### Calculated electron affinity, minimum direct gap and ionisation energy across films that contain aluminium

For 13 films that contain aluminium, the table reports electron affinity, minimum direct gap and ionisation energy. All entries come from revPBE calculations run in SIESTA. Before the calculations, each structure was relaxed with PBEsol.

| crystal | crystal structure | film | electron affinity (eV) | minimum direct gap (eV) | ionisation energy (eV) |
|---|---|---|---|---|---|
| ScZnAlO4(11-20) | R3m | 8.0 Å | 2.2 | 3.46 | 5.6 |
| Y3AlO6(010) | Cm | 6.9 Å | 1.1 | 3.40 | 4.5 |
| GaAl3N4(11-20) | P3m1 | 7.8 Å | 2.9 | 2.56 | 5.5 |
| GaAlN2(11-20) | P3m1 | 9.4 Å | 3.1 | 2.48 | 5.6 |
| ScAlN2(11-20) | P3m1 | 8.3 Å | 1.6 | 2.39 | 3.9 |
| AlAs(10-10) | wurtzite | 17.4 Å | 3.5 | 1.78 | 5.2 |
| AlGaInAs3(010) | Cm | 6.2 Å | 4.5 | 0.88 | 4.9 |
| Al2GaIn3As3P3(010) | Cm | 6.1 Å | 4.5 | 0.72 | 5.1 |
| YSc2AlN4(010) | Cm | 7.9 Å | 2.3 | 0.58 | 2.8 |
| Sc3AlIn2N6(100) | C2/m | 14.3 Å | 3.1 | 0.45 | 3.6 |
| VAlC2(11-20) | P6_3mc | 8.2 Å | 3.7 | 0.45 | 4.2 |
| ScAlInN3(11-20) | P3m1 | 7.8 Å | 3.3 | 0.39 | 3.7 |
| Al3Ga10C2(0001) | – | 12 Å, Al at the surface | 3.1 | 0.37 | 3.3 |

ScZnAlO4(11-20) has the largest minimum direct gap in the table, at 3.46 eV, and Al3Ga10C2(0001) the smallest, at 0.37 eV. Ionisation energy and minimum direct gap tend to rise together here: where the ionisation energy is higher, the minimum direct gap is usually larger too. Consider AlAs(10-10) and Y3AlO6(010). Although the ionisation energy of AlAs(10-10) is higher (5.2 eV against 4.5 eV), its minimum direct gap is smaller: 1.78 eV against 3.40 eV. Al2GaIn3As3P3(010) is another exception: its ionisation energy is higher than that of ScAlN2(11-20) (5.1 eV vs. 3.9 eV), yet its minimum direct gap is smaller (0.72 eV vs. 2.39 eV). Averaged over the 4 crystals that contain indium, the minimum direct gap is 0.61 eV. For the rest, it is 1.94 eV.